Listed are 8 crystals of 5 elements together with their volume per atom and Debye temperature. The values were calculated in UPET with PET-OMat-S.

| crystal | volume per atom (Å³) | elastic Debye temperature (K) |
|---|---|---|
| In12Bi2SbAs3P6 (P1) | 30.140 | 221.1 |
| Mg2Cd2Te2SeS (Pmm2) | 30.645 | 194.6 |
| TiZnCu2Se2S2 (Aem2) | 20.904 | 231.9 |
| Mn2Fe2Co10NiPd (I4/mmm) | 11.352 | 434.0 |
| Hf2Sn2TeSe4S3 (P1) | 34.441 | 111.5 |
| CoNi6PdSi4Ge4 (Cm) | 13.196 | 402.6 |
| Sn2Pb2TeSe2S (Pmmm) | 29.592 | 192.0 |
| ZnInCdCuS4 (I-4) | 22.324 | 279.9 |

The Debye temperature ranges from 111.5 K for Hf2Sn2TeSe4S3 to 434.0 K for Mn2Fe2Co10NiPd. A tendency can be seen for the volume per atom to be smaller in those crystals whose Debye temperature is higher. The tendency does not hold for In12Bi2SbAs3P6 and Sn2Pb2TeSe2S. With a Debye temperature of 221.1 K, In12Bi2SbAs3P6 exceeds Sn2Pb2TeSe2S (192.0 K) in this respect, but its volume per atom of 30.140 Å³ is larger than that of Sn2Pb2TeSe2S, which is 29.592 Å³.